This table contains calculated net spin moments per atom for 15 crystals of space group Amm2. Method: WC. Program: SIESTA 5.4.2. Structures: relaxed with PBEsol prior to the calculations reported here. Unlike the other quantities, the mean atomic mass requires no calculation beyond the formula.

| crystal | mean atomic mass (u) | net moment per atom (μB) |
|---|---|---|
| FeNi2W7 | 146 | 0.20 |
| Co3Pt2Re3 | 141 | 0.55 |
| Fe3Pt2Re3 | 140 | 0.47 |
| Fe6Co2NiPt3 | 91 | 1.76 |
| Co4NiPd3 | 77 | 1.09 |
| Co3Pd2PtSi3 | 74 | 0.18 |
| Mn2Fe2Ni3Pt | 74 | 1.77 |
| MnFeNi9Pt | 70 | 0.99 |
| Fe7Ni2W | 69 | 1.54 |
| Co3Pd2RuSi3 | 64 | 0.24 |
| MnFeNi9Pd | 62 | 0.98 |
| MnFeCoNi9 | 58 | 1.14 |
| ZrHf2Cr3N6 | 57 | 0.66 |
| CrFe2B3 | 33 | 0.62 |
| V6O7F5 | 28 | 0.61 |

Of all entries, Mn2Fe2Ni3Pt has the largest net spin moment per atom, 1.77 μB, and Co3Pd2PtSi3 the smallest net spin moment per atom, 0.18 μB. The data give no consistent trend of net spin moment per atom with mean atomic mass. Averaged over the 8 crystals that contain nickel, the net spin moment per atom is 1.18 μB. Over the others it is 0.48 μB.